The table below gives the density of states near the Fermi level, change in volume per atom, maximum atomic spin moment and distance to the site's neighbours of 8 iron-doped crystals, all calculated with PBE+D3(BJ) in VASP.

```
crystal    crystal structure                      defect  DOS within 0.4 eV of the Fermi level (states/eV per atom)  change in volume (%)  max. spin moment of an atom (μB)  mean distance to neighbours (Å)
NbMoS4                 P-6m2  Fe-doped, cell of 24 atoms                                                       0.51                -1.169                             1.225                           2.3179
TiNbMo2S8               P3m1  Fe-doped, cell of 36 atoms                                                       0.42                -0.720                             1.167                           2.3170
VMoSeS3                 P3m1  Fe-doped, cell of 24 atoms                                                       0.19                -1.335                             0.001                           2.2914
ReMo3S8                 Pmm2  Fe-doped, cell of 24 atoms                                                       0.39                -1.111                             1.952                           2.3318
NbW2MoS8               P-6m2  Fe-doped, cell of 36 atoms                                                       0.32                -0.947                             1.220                           2.3232
VW2MoS8                 Pmm2  Fe-doped, cell of 24 atoms                                                       0.38                -1.288                             1.340                           2.3231
ZrNbMo2S8               P3m1  Fe-doped, cell of 36 atoms                                                       0.39                -0.614                             1.251                           2.3324
VWS4                   P-6m2  Fe-doped, cell of 24 atoms                                                       0.45                -1.518                             1.315                           2.3219
```

There is a tendency for the distance to the site's neighbours to be larger in crystals whose maximum atomic spin moment is larger. Compare Fe-doped VW2MoS8 with Fe-doped ZrNbMo2S8: maximum atomic spin moment 1.340 μB against 1.251 μB, distance to the site's neighbours 2.3231 Å against 2.3324 Å. The maximum atomic spin moment of Fe-doped VW2MoS8 is larger, and still its distance to the site's neighbours is smaller. Fe-doped VWS4 is another exception. Its maximum atomic spin moment is larger than that of Fe-doped NbW2MoS8 (1.315 μB against 1.220 μB), yet its distance to the site's neighbours is smaller (2.3219 Å against 2.3232 Å).